Summary of computed band gap and effective hole mass for crystals of three elements

For 6 crystals of three elements, the band gap and effective hole mass were calculated with r2SCAN using VASP 6.6.1. The results are given in the table below. Structural relaxation had been carried out beforehand with PBEsol, and those structures were used without change.

| crystal | structure | band gap (eV) | hole mass (mₑ) |
|---|---|---|---|
| B2PN | R3m | 0.379 | 0.28 |
| Ba3MgS4 | Pm-3m | 1.339 | 0.55 |
| YScN2 | P3m1 | 1.631 | 0.46 |
| ScNbO4 | P-4m2 | 2.240 | 1.25 |
| ZnSiO3 | R-3c | 3.140 | 1.70 |
| MgGeO3 | C2/c | 3.340 | 2.01 |

Of the crystals in the table, MgGeO3 had the largest effective hole mass (2.01 mₑ) and B2PN the smallest effective hole mass (0.28 mₑ). In most cases, a larger band gap was accompanied by a larger effective hole mass. An exception was YScN2, whose band gap of 1.631 eV exceeded the 1.339 eV of Ba3MgS4, while its effective hole mass of 0.46 mₑ was smaller than the 0.55 mₑ of Ba3MgS4. Grouping the crystals showed that the 3 that contain oxygen had an average effective hole mass of 1.65 mₑ, while the remaining ones had an average of 0.43 mₑ.